## Point defects in crystals that contain hafnium: change in volume per atom, distance to the site's neighbours and substitution energy

Each of the 10 point defects in crystals that contain hafnium in the table was calculated with PET-OMat-S in UPET 0.3.1, and the rows give the resulting change in volume per atom, distance to the site's neighbours and substitution energy.

| crystal | crystal structure | defect | change in volume (%) | mean distance to neighbours (Å) | substitution energy (eV) |
|---|---|---|---|---|---|
| Hf3VN4 | Cmmm | B-doped, cell of 32 atoms | 1.214 | 2.2335 | 2.2 |
| Hf3TiN2 | Cc | Sn-doped, cell of 36 atoms | 0.963 | 2.5288 | 2.9 |
| HfZn2 | cubic Laves | Sc-doped, cell of 24 atoms | 0.395 | 3.0954 | −0.2 |
| HfTiS4 | Cmmm | Zr-doped, cell of 24 atoms | 0.355 | 2.5493 | 0.1 |
| Zr2Hf2Si4Se3S | I4mm | As-doped, cell of 48 atoms | 0.339 | 2.7102 | 0.0 |
| HfTiN2 | Pmmn | W-doped, cell of 32 atoms | 0.126 | 2.2268 | 3.4 |
| HfNi3 | P6_3/mmc | Sb-doped, cell of 24 atoms | 0.034 | 2.6496 | 1.7 |
| HfZnCu2S4 | I-4 | Co-doped, cell of 32 atoms | −0.146 | 2.2919 | 0.8 |
| HfSiO4 | I4_1/amd | Nb-doped, cell of 36 atoms | −0.495 | 2.1699 | 3.9 |
| HfB2 | P6/mmm | C-doped, cell of 24 atoms | −0.994 | 1.7792 | 1.8 |

- In most pairs of crystals, the one with the higher substitution energy has the smaller distance to the site's neighbours.
- Compare Sn-doped Hf3TiN2 with C-doped HfB2: although Sn-doped Hf3TiN2 has the higher substitution energy, 2.9 eV as opposed to 1.8 eV, its distance to the site's neighbours (2.5288 Å) is larger than that of C-doped HfB2 (1.7792 Å).
- No crystal here exceeds Sc-doped HfZn2 in distance to the site's neighbours, which reaches 3.0954 Å, and none falls below C-doped HfB2, which comes to 1.7792 Å.